Table of lattice parameter c and mean nearest-neighbour distance for crystals with the rutile structure that contain oxygen

For 11 crystals with the rutile structure that contain oxygen, the lattice parameter c and mean nearest-neighbour distance were calculated with PET-OMAD-S using UPET, and the results are given below.

```
crystal   c (Å)  mean nearest-neighbour distance (Å)
GeO2     2.8839                                1.883
Li2O     3.0500                                1.890
VO2      2.7458                                1.893
RhO2     3.0784                                1.940
WO2      2.6748                                1.967
HfO2     3.2014                                2.077
ZrO2     3.2371                                2.096
TeO2     3.4240                                2.180
PbO2     3.4156                                2.184
Na2O     3.6150                                2.293
K2O      4.1775                                2.636
```

The mean nearest-neighbour distance ranges from 1.883 Å for GeO2 to 2.636 Å for K2O. As a tendency, the mean nearest-neighbour distance grows with the lattice parameter c across these crystals. Against this tendency, Li2O combines a larger lattice parameter c than WO2 (3.0500 Å against 2.6748 Å) with a mean nearest-neighbour distance that is smaller (1.890 Å against 1.967 Å). Down one group, with everything else unchanged, the mean nearest-neighbour distance rises throughout: Li2O 1.890 Å, Na2O 2.293 Å, K2O 2.636 Å.